For 10 crystals of space group I-42m, the table reports the volume per atom and formation energy as calculated with PBE in SIESTA.

```
crystal     volume per atom (Å³)  formation energy (eV/atom)
KLaSn2O6                   13.94                       −2.15
Zr3HfS8                    20.99                       −1.45
Li4TiS4                    21.26                       −1.39
AlGa3P4                    21.24                       −0.47
MnCu2SnS4                  20.85                       −0.46
ZnAg2SiS4                  21.72                       −0.46
ZnAg2SnS4                  24.10                       −0.36
ZnAg2GeS4                  22.60                       −0.34
ZnAg2PbS4                  24.95                       −0.25
Cu2HgSiTe4                 29.75                       −0.05
```

In most pairs of crystals, the one with the larger volume per atom also has the higher formation energy. One exception involves Li4TiS4 and MnCu2SnS4. The volume per atom of Li4TiS4 (21.26 Å³) exceeds that of MnCu2SnS4 (20.85 Å³), while its formation energy (−1.39 eV/atom) is lower than that of MnCu2SnS4 (−0.46 eV/atom). The volume per atom climbs steadily along ZnAg2SiS4 21.72 Å³, ZnAg2GeS4 22.60 Å³, ZnAg2SnS4 24.10 Å³, ZnAg2PbS4 24.95 Å³, where a single element descends its group.